Band gap, Debye temperature and elastic constant C12 of crystals with the spinel structure

The band gap, Debye temperature and elastic constant C12 of 11 crystals with the spinel structure were calculated with PBEsol in the unnamed plane-wave code and are listed below.

```
crystal,band gap (eV),elastic Debye temperature (K),C12 (GPa)
Ga2CuO4,0.00,422.5,168.14
MgIn2O4,1.92,452.3,111.40
In2CuO4,0.00,347.6,129.20
ZnIn2S4,1.27,305.8,64.83
Al2CuO4,0.00,528.3,182.25
Sc2ZnO4,3.01,609.3,122.07
TiCo2O4,0.00,485.1,169.76
CaIn2O4,2.08,367.0,116.63
ZnGa2O4,2.50,557.3,152.12
In2NiS4,0.00,282.2,55.50
In2CdS4,1.18,257.9,64.49
```

In most cases, the crystal with the higher elastic constant C12 also has the higher Debye temperature. This does not hold for Ga2CuO4 and Sc2ZnO4. The elastic constant C12 of Ga2CuO4, 168.14 GPa, exceeds the 122.07 GPa of Sc2ZnO4, but the Debye temperature of Ga2CuO4 is lower: 422.5 K against 609.3 K. Likewise, In2CuO4 has a higher elastic constant C12 than MgIn2O4 (129.20 GPa compared with 111.40 GPa), whereas its Debye temperature is lower (347.6 K compared with 452.3 K). Al2CuO4 has the highest elastic constant C12 in the table, 182.25 GPa, and In2NiS4 the lowest, 55.50 GPa.